### Calculated mean nearest-neighbour distances for crystals of three elements

The rows hold 9 crystals of three elements. Their mean nearest-neighbour distances are calculated values, obtained with MACE-MPA-0 in MACE. Mean atomic mass comes from the formula alone, not from the calculations.

| crystal | structure | mean nearest-neighbour distance (Å) | mean atomic mass (u) |
|---|---|---|---|
| Na2NiO2 | Cmc2_1 | 2.0998 | 27.33 |
| NbCuO3 | C2/m | 1.8877 | 40.89 |
| HfTiO4 | Pnc2 | 1.9235 | 48.39 |
| LaCO | C2/m | 2.0220 | 55.64 |
| SrSnS3 | Pnma | 2.6586 | 60.50 |
| GaCuSe2 | R-3m | 2.3482 | 72.80 |
| ZrHf2C3 | P2_1/m | 2.3274 | 80.71 |
| CoCuPt | P6_3/mmc | 2.4842 | 105.85 |
| CdSnTe2 | R-3m | 3.1113 | 121.58 |

Mean atomic mass and mean nearest-neighbour distance go together, as a rule. A higher mean atomic mass mostly comes with a larger mean nearest-neighbour distance. HfTiO4 and Na2NiO2 go against this. HfTiO4 has the higher mean atomic mass (48.39 u against 27.33 u) but the smaller mean nearest-neighbour distance (1.9235 Å against 2.0998 Å).